## Values of volume per atom, band gap and elastic constant C12 for crystals of space group P6_3mc

The table lists the volume per atom, band gap and elastic constant C12 of 8 crystals of space group P6_3mc, calculated with r2SCAN in the unnamed code.

| crystal | volume per atom (Å³) | band gap (eV) | C12 (GPa) |
|---|---|---|---|
| NaHgP | 25.488 | 0.000 | 43.54 |
| NbSiC2 | 12.328 | 0.000 | 116.06 |
| AlGaInP3 | 22.128 | 1.407 | 53.13 |
| KGeSb | 32.149 | 0.496 | 17.64 |
| CaCdGeP2 | 23.328 | 0.186 | 32.77 |
| Ga2InP3 | 22.043 | 1.291 | 49.63 |
| ZnS | 19.569 | 2.721 | 59.95 |
| ZnHgSe2 | 25.962 | 0.255 | 43.15 |

The table shows a broad inverse relation between volume per atom and elastic constant C12: a larger volume per atom usually accompanies a lower elastic constant C12. An exception is NaHgP: its volume per atom is larger than that of CaCdGeP2 (25.488 Å³ against 23.328 Å³), yet its elastic constant C12 is higher (43.54 GPa against 32.77 GPa).